For 14 crystals of three elements, the formation energy and volume per atom were calculated with PBE in CP2K and are given below.

```
crystal    structure  formation energy (eV/atom)  volume per atom (Å³)
Pb3P2N2           Pm                      0.6749                 23.61
TaSi2Ge3        P3m1                      0.4352                 23.00
Ta2CdMo      Heusler                      0.2984                 17.95
MgAl10In        C2/m                      0.0700                 17.88
GaBi3Br3       Pm-3m                     −0.2212                 33.94
CoNi4Si10       C2/m                     −0.3471                 13.25
Nb3AsP2           Cm                     −0.9018                 16.70
AlB2N3          P3m1                     −0.9565                  7.51
MgZn3O4          R3m                     −1.6732                 12.47
MoPbO4        I4_1/a                     −1.8215                 15.72
WMoO6           P4cc                     −2.0377                 13.96
TiSnO4        P2_1/c                     −2.0514                 10.76
HfSO           P2_13                     −2.6427                 15.27
CaAl4O7         C2/c                     −3.0098                 12.80
```

Crystals with a higher formation energy tend to have a larger volume per atom as well. The trend does not hold for AlB2N3 compared with HfSO. With a formation energy of −0.9565 eV/atom against −2.6427 eV/atom, AlB2N3 still has the smaller volume per atom, 7.51 Å³ against 15.27 Å³. Likewise, CoNi4Si10 has a higher formation energy than MoPbO4 (−0.3471 eV/atom vs. −1.8215 eV/atom) but the smaller volume per atom of the two (13.25 Å³ vs. 15.72 Å³). The 6 crystals that contain oxygen have a mean formation energy of −2.2060 eV/atom. For the others, the mean is −0.1185 eV/atom. In the table, CaAl4O7 has the lowest formation energy, −3.0098 eV/atom, and Pb3P2N2 the highest, 0.6749 eV/atom.